Project table of crystals that contain selenium with formation energy and band gap

Below are calculated formation energy and band gap for 9 crystals that contain selenium. The method throughout is PBEsol, and the code is VASP. The mean atomic mass column is taken from the formula, not from any of the runs. These results do not show whether all the crystals here can be made. Some of them exist only on paper.

```json
[
  {"crystal": "Cs2H2SeSO8", "structure": "Pc", "formation energy (eV/atom)": -1.444, "mean atomic mass (u)": 36.20, "band gap (eV)": 3.94},
  {"crystal": "Mg3Pb2SeS4", "structure": "Imm2", "formation energy (eV/atom)": -0.911, "mean atomic mass (u)": 69.45, "band gap (eV)": 0.85},
  {"crystal": "ScAuSe2", "structure": "P3m1", "formation energy (eV/atom)": -0.896, "mean atomic mass (u)": 99.97, "band gap (eV)": 0.00},
  {"crystal": "Sc2AgAsSe2", "structure": "I-4m2", "formation energy (eV/atom)": -0.887, "mean atomic mass (u)": 71.77, "band gap (eV)": 0.94},
  {"crystal": "Al2GaInSeS5", "structure": "Pm", "formation energy (eV/atom)": -0.758, "mean atomic mass (u)": 47.78, "band gap (eV)": 0.83},
  {"crystal": "Zn2HgTe2Se", "structure": "I-4m2", "formation energy (eV/atom)": -0.359, "mean atomic mass (u)": 110.92, "band gap (eV)": 0.16},
  {"crystal": "CoHgSeO", "structure": "P3m1", "formation energy (eV/atom)": -0.276, "mean atomic mass (u)": 88.62, "band gap (eV)": 0.00},
  {"crystal": "AlAuTeSe", "structure": "R3m", "formation energy (eV/atom)": -0.252, "mean atomic mass (u)": 107.63, "band gap (eV)": 0.00},
  {"crystal": "Ta3SbSe10", "structure": "Pmm2", "formation energy (eV/atom)": -0.230, "mean atomic mass (u)": 103.88, "band gap (eV)": 0.00}
]
```

Where the band gap is larger, the formation energy is usually lower. An exception to watch for is Zn2HgTe2Se. Its band gap of 0.16 eV is above the 0.00 eV of ScAuSe2, and still its formation energy (-0.359 eV/atom) is higher than that of ScAuSe2 (-0.896 eV/atom). The mean band gap is 1.87 eV among the 3 crystals that contain sulfur and 0.18 eV among the rest.